Table of surface energy and mean nearest-neighbour distance, films with (10-11) faces

Calculated values (MEAM, LAMMPS 22 Jul 2025) of the surface energy and mean nearest-neighbour distance are tabulated for 10 films with (10-11) faces.

| crystal | crystal structure | film | surface energy (J/m²) | mean nearest-neighbour distance (Å) |
|---|---|---|---|---|
| Cu(10-11) | hcp | 7.9 Å | 1.3 | 2.501 |
| AlCo(10-11) | R-3m | 7.0 Å | 1.3 | 2.376 |
| Cu4Pt(10-11) | R-3m | 9.1 Å | 1.4 | 2.510 |
| NiPd(10-11) | R-3m | 7.0 Å | 1.5 | 2.523 |
| Ni2Cu3(10-11) | R-3m | 8.7 Å | 1.6 | 2.477 |
| CuPt(10-11) | R-3m | 9.2 Å | 1.7 | 2.574 |
| Ni4Pd(10-11) | R-3m | 8.9 Å | 1.7 | 2.467 |
| Ti(10-11) | hcp | 19.8 Å | 2.4 | 2.870 |
| Zr(10-11) | hcp | 19.7 Å | 2.4 | 3.132 |
| Rh(10-11) | hcp | 8.3 Å | 2.7 | 2.682 |

Averaged over the 4 crystals that contain copper, the surface energy is 1.5 J/m². Over the remaining crystals it is 2.0 J/m². The surface energy and the mean nearest-neighbour distance tend to increase together. Ni4Pd(10-11) and Cu4Pt(10-11) run against this. Ni4Pd(10-11) has the higher surface energy (1.7 J/m² against 1.4 J/m²), but its mean nearest-neighbour distance, 2.467 Å, is smaller than the 2.510 Å of Cu4Pt(10-11).